### Computed density, volume per atom and formation energy for crystals of two elements

For this table we took 8 crystals of two elements and ran PBE calculations in SIESTA 5.4.2 to get their density, volume per atom and formation energy. The mean atomic mass in the table was not a calculated result. It followed directly from the formula.

```
crystal  structure  density (g/cm³)  mean atomic mass (u)  volume per atom (Å³)  formation energy (eV/atom)
TiO        WC type            5.389                  31.9                   9.8                     -2.5242
NiSi          Pnma            5.873                  43.4                  12.3                     -0.4920
FeAs          Pnma            7.811                  65.4                  13.9                     -0.1131
Ru2Si3       P-4c2            6.728                  57.3                  14.1                     -0.5781
Pd2Si         Pnma            9.127                  80.3                  14.6                     -0.6805
Li2Zn       I4/mmm            2.754                  26.4                  15.9                     -0.0860
TiW7         Im-3m           17.204                 166.8                  16.1                     -0.0646
SiGe      wurtzite            3.745                  50.4                  22.3                      0.0479
```

We saw volume per atom follow formation energy in the main, so that a higher formation energy usually went with a larger volume per atom. An exception we marked was NiSi. Its formation energy of -0.4920 eV/atom was higher than the -0.6805 eV/atom of Pd2Si, but its volume per atom of 12.3 Å³ came out smaller than the 14.6 Å³ of Pd2Si. SiGe stood out with the highest formation energy of the set, 0.0479 eV/atom, and TiO with the lowest formation energy, -2.5242 eV/atom.